**Table of Debye temperature, band gap and Poisson's ratio for crystals with the antifluorite structure**

The table below lists the Debye temperature, band gap and Poisson's ratio of 16 crystals with the antifluorite structure, as calculated with LDA in VASP.

| crystal | elastic Debye temperature (K) | band gap (eV) | Poisson's ratio |
|---|---|---|---|
| Mg2Sn | 321.2 | 0.000 | 0.237 |
| Cd2Ge | 142.9 | 0.000 | 0.422 |
| Zn2Si | 274.1 | 0.000 | 0.380 |
| Cd2Si | 196.0 | 0.000 | 0.385 |
| Cd2C | 300.8 | 0.000 | 0.332 |
| In2Cd | 108.5 | 0.000 | 0.436 |
| Zn2C | 528.7 | 0.182 | 0.266 |
| Be2C | 1712.3 | 1.196 | 0.086 |
| Rb2Te | 119.3 | 1.817 | 0.329 |
| Na2Se | 276.6 | 2.050 | 0.257 |
| Li2Te | 277.3 | 2.283 | 0.225 |
| K2S | 247.0 | 2.306 | 0.304 |
| Na2S | 377.1 | 2.497 | 0.251 |
| Li2Se | 396.8 | 2.735 | 0.198 |
| Li2S | 611.7 | 3.119 | 0.189 |
| Li2O | 1000.8 | 4.928 | 0.174 |

Each step down the group in the series Li2O 4.928 eV, Li2S 3.119 eV, Li2Se 2.735 eV, Li2Te 2.283 eV brought a decrease in the band gap. The band gap and the Poisson's ratio generally moved in opposite directions: a larger band gap mostly went with a lower Poisson's ratio. This tendency did not hold for Rb2Te and Mg2Sn. Although Rb2Te had the larger band gap (1.817 eV against 0.000 eV), its Poisson's ratio of 0.329 was higher than the 0.237 of Mg2Sn. A mean band gap of 3.266 eV was found for the 4 crystals that contain lithium, against 0.837 eV for the rest.